# Crystals that contain aluminium: formation energy, volume per atom and band gap

The table lists the formation energy, volume per atom and band gap of 8 crystals that contain aluminium. All values were calculated with r2SCAN+rVV10 in VASP 6.6.1.

| crystal | formation energy (eV/atom) | volume per atom (Å³) | band gap (eV) |
|---|---|---|---|
| YSc2AlN4 (Pmm2) | -1.851 | 11.59 | 0.718 |
| Al4CoNi2Cu (Pmmm) | -0.534 | 11.81 | 0.000 |
| AlRu7 (Fm-3m) | 0.028 | 13.53 | 0.000 |
| Al2Cu (I4/mmm) | -0.080 | 14.10 | 0.000 |
| AlPt7 (Fm-3m) | -0.352 | 14.98 | 0.000 |
| Al3Ag (Cu3Au type) | 0.076 | 16.31 | 0.000 |
| YAlNi (P-62m) | -0.609 | 17.89 | 0.000 |
| Al2Si2TeS (P2/m) | -0.498 | 24.37 | 1.264 |

- Of all crystals listed, Al2Si2TeS has the largest volume per atom (24.37 Å³). YSc2AlN4 has the smallest volume per atom (11.59 Å³).
- The data give no sign of a systematic connection between volume per atom and formation energy.
- The volume per atom of YSc2AlN4 (11.59 Å³) is close to that of Al4CoNi2Cu (11.81 Å³). The formation energy, however, is -1.851 eV/atom for YSc2AlN4 and -0.534 eV/atom for Al4CoNi2Cu.